Computed band gaps across crystals of space group Amm2

Runs with DD-r2SCANH in VASP give the band gaps of 7 crystals of space group Amm2 shown below. All structures were relaxed with PBEsol before these calculations. The formula alone fixes the mean atomic mass, so no calculation enters that column.

```
crystal,band gap (eV),mean atomic mass (u)
NbAlF8,9.9,27.19
ScNbF8,8.4,28.98
NbTlF8,5.5,44.93
CaTiO3,4.2,27.19
BaTiO3,4.0,46.64
SrTiO3,3.7,36.70
PbTiO3,3.2,60.61
```

As a rule, where the band gap is larger, the mean atomic mass is lower. Compare ScNbF8 with CaTiO3: the band gap of ScNbF8 is larger at 8.4 eV (against 4.2 eV), but its mean atomic mass of 28.98 u is higher than the 27.19 u of CaTiO3. The largest band gap belongs to NbAlF8 (9.9 eV), the smallest to PbTiO3 (3.2 eV). Crystals that contain niobium (3 in the table) average 7.9 eV in band gap, against 3.8 eV for the others. The band gap follows no single direction through the series CaTiO3 4.2 eV, SrTiO3 3.7 eV, BaTiO3 4.0 eV.